## Table of ionisation energy, minimum direct gap and electron affinity for films that contain gallium

For 15 films that contain gallium, we calculated the ionisation energy, minimum direct gap and electron affinity with WC in GPAW 26.7.0, and the results are gathered in the table below. The crystal structures used here had been relaxed beforehand with PBE.

```
crystal          crystal structure    film  ionisation energy (eV)  minimum direct gap (eV)  electron affinity (eV)
Ga2AsP(11-20)                  R3m   4.0 Å                     5.5                    1.870                   3.705
GaAlN2(11-20)                  R3m   6.3 Å                     5.8                    2.119                   3.837
GaAs(110)              zinc blende   8.2 Å                     4.9                    1.202                   3.846
Ga3SbAsP(11-20)               P3m1   4.1 Å                     5.3                    1.616                   3.849
GaP(10-10)                wurtzite   6.7 Å                     5.4                    1.569                   3.859
GaInSbAs(11-20)                R3m   8.8 Å                     4.7                    0.753                   3.903
Ga3In2P5(100)                 Imm2   8.0 Å                     5.3                    1.407                   3.911
Ga3AlN4(11-20)                P3m1   6.4 Å                     5.9                    1.964                   3.977
GaInBiAs(11-20)                R3m   8.9 Å                     4.5                    0.492                   3.999
Ga5AsP4(010)                    Cm   7.9 Å                     5.3                    1.445                   4.129
AlGaInP3(11-20)               P3m1   8.0 Å                     5.5                    1.570                   4.130
Ga2SbAs(11-20)                 R3m  10.6 Å                     4.6                    0.455                   4.163
AlGaO3(100)                   C2/m  11.8 Å                     7.0                    2.848                   4.175
GaN(110)               zinc blende   9.7 Å                     5.8                    1.586                   4.342
AlGaPN(11-20)                  R3m   7.1 Å                     5.4                    0.932                   4.495
```

There is a general tendency for the minimum direct gap to be larger in crystals whose ionisation energy is higher. Not every pair follows this. Although GaP(10-10) has a higher ionisation energy than Ga3SbAsP(11-20) (5.4 eV against 5.3 eV), its minimum direct gap is smaller (1.569 eV against 1.616 eV). We see the same kind of departure when comparing AlGaPN(11-20) with Ga5AsP4(010). Here AlGaPN(11-20) has the higher ionisation energy, 5.4 eV as opposed to 5.3 eV, and yet its minimum direct gap (0.932 eV) is smaller than that of Ga5AsP4(010) (1.445 eV). If we separate out the 5 crystals that contain aluminium, their minimum direct gap averages 1.887 eV. For the rest, the average is 1.240 eV.